## Results for crystals that contain bismuth: mean nearest-neighbour distance and density of states near the Fermi level

We calculated the mean nearest-neighbour distance and density of states near the Fermi level of 13 crystals that contain bismuth with r2SCAN, running the unnamed code, and the values are set out in the table below.

```
crystal            structure  mean nearest-neighbour distance (Å)  DOS within 0.2 eV of the Fermi level (states/eV per atom)
GaInBiP                  R3m                                 2.51                                                      0.021
AlGa3Bi3P               Pmm2                                 2.62                                                      0.038
GaIn2Bi3               I-4m2                                 2.85                                                      0.072
Li2AuBi                F-43m                                 2.92                                                      0.109
Rb2Bi3                  Fmmm                                 3.35                                                      0.139
BiVO4                 P4/mmm                                 2.15                                                      0.268
LiCdBi                P4/nmm                                 2.97                                                      0.291
TiAlBi2O6                R-3                                 2.03                                                      0.301
In3TlBi3Sb              Amm2                                 3.06                                                      0.302
La2BiTe             I4_1/amd                                 3.28                                                      0.495
InBi               NiAs type                                 3.14                                                      0.554
RuBiO3      cubic perovskite                                 2.14                                                      0.579
RuBiO3                   R3c                                 2.11                                                      0.616
```

No clear relation between the mean nearest-neighbour distance and the density of states near the Fermi level appeared in this table. The largest mean nearest-neighbour distance in the table was that of Rb2Bi3, 3.35 Å, and the smallest was that of TiAlBi2O6, 2.03 Å.